For 9 crystals that contain lanthanum, transverse speed of sound and Young's modulus were computed using MACE-MPA-0+D3(BJ) in MACE, and the results are collected below.

\begin{tabular}{lrr}
\hline
crystal & transverse speed of sound (km/s) & Young's modulus (GPa) \\
\hline
LaSc4InN6 (C2/m) & 4.331 & 266 \\
LaAl2GaO6 (R3) & 3.902 & 225 \\
LaYTa2O8 (C2) & 2.963 & 174 \\
BaLaGaO4 (I4mm) & 2.935 & 154 \\
LaGaB2O6 (R3) & 2.576 & 83 \\
La2TiBiO6 (R3) & 2.081 & 77 \\
LaTaPb2O6 (C2/m) & 2.049 & 102 \\
LaLuSe3 (Pnma) & 2.008 & 73 \\
K2LaLuTe4 (C2/m) & 1.762 & 41 \\
\hline
\end{tabular}

A higher Young's modulus tends to come with a higher transverse speed of sound in this set. LaTaPb2O6 and LaGaB2O6 go against this: LaTaPb2O6 has the higher Young's modulus (102 GPa against 83 GPa), yet its transverse speed of sound is lower, 2.049 km/s against 2.576 km/s. The Young's modulus ranges from 41 GPa for K2LaLuTe4 to 266 GPa for LaSc4InN6.